# Computed band gaps, crystals that contain scandium

This table gives calculated band gaps of 18 crystals that contain scandium. The calculations were done with PBE in VASP. The mean atomic mass is not a calculated result. It follows from the chemical formula.

| crystal | structure | band gap (eV) | mean atomic mass (u) |
|---|---|---|---|
| Sc2HfSiO7 | Cm | 4.44 | 37 |
| ScGaO3 | R32 | 3.65 | 33 |
| Y3ScO6 | P-3m1 | 3.35 | 41 |
| GdScO3 | P-3m1 | 2.75 | 50 |
| ScAl2Ga2N5 | Cm | 2.05 | 31 |
| ScGa2N3 | Cm | 2.02 | 38 |
| ScGaInN3 | Cm | 1.53 | 45 |
| CsRbSc2Se4 | C2/m | 1.38 | 78 |
| YScIn2N4 | Fmmm | 1.17 | 52 |
| ScAl2BAs4 | P3m1 | 0.24 | 51 |
| Lu2ScZn9 | P-3m1 | 0.00 | 82 |
| ScTaCo2 | P4/mmm | 0.00 | 86 |
| ScTaB4 | Pmmm | 0.00 | 45 |
| Ba6NaSc | P-6m2 | 0.00 | 111 |
| ScRuGe2 | Heusler | 0.00 | 73 |
| Sc3V3Tl2C2 | P-4m2 | 0.00 | 72 |
| Sc2AlAg | F-43m | 0.00 | 56 |
| La2ScFeO6 | P4/mmm | 0.00 | 47 |

In general, the mean atomic mass decreases as the band gap increases, though not in every case. Compare CsRbSc2Se4 and ScTaB4. With 1.38 eV, the band gap of CsRbSc2Se4 is larger than the 0.00 eV of ScTaB4, yet its mean atomic mass, 78 u, is higher than 45 u. The mean band gap is 2.84 eV among the 5 crystals that contain oxygen and 0.65 eV among the others.